### Values of work function and density of states near the Fermi level calculated for films with (100) faces

We calculated the work function and density of states near the Fermi level of 9 films with (100) faces with PBE in CP2K 2026.2 and list the results below. All structures were first relaxed with PBEsol and then used for these calculations.

| crystal | crystal structure | film | work function (eV) | DOS within 0.2 eV of the Fermi level (states/eV per atom) |
|---|---|---|---|---|
| Al2CoNi(100) | Pmma | 6.1 Å | 5.019 | 0.60 |
| CuSnO2(100) | P4/nmm | 5.7 Å | 4.726 | 0.39 |
| TiGeSb(100) | P4/nmm | 9.2 Å | 4.304 | 0.71 |
| TiSi2(100) | Fddd | 7.1 Å | 3.935 | 0.62 |
| WSiGe(100) | C2/m | 4.1 Å | 4.904 | 0.50 |
| RhO2(100) | rutile | 11.2 Å | 6.433 | 0.84 |
| WMoN2(100) | Imm2 | 4.3 Å | 4.293 | 0.65 |
| Hf2SiC(100) | Pmn2_1 | 8.0 Å | 4.010 | 0.53 |
| NbSiAs(100) | P4/nmm | 6.9 Å | 4.597 | 0.58 |

No crystal in the table exceeds RhO2(100) in work function, at 6.433 eV, and none falls below TiSi2(100), at 3.935 eV. The density of states near the Fermi level and the work function show no clear relation in this table.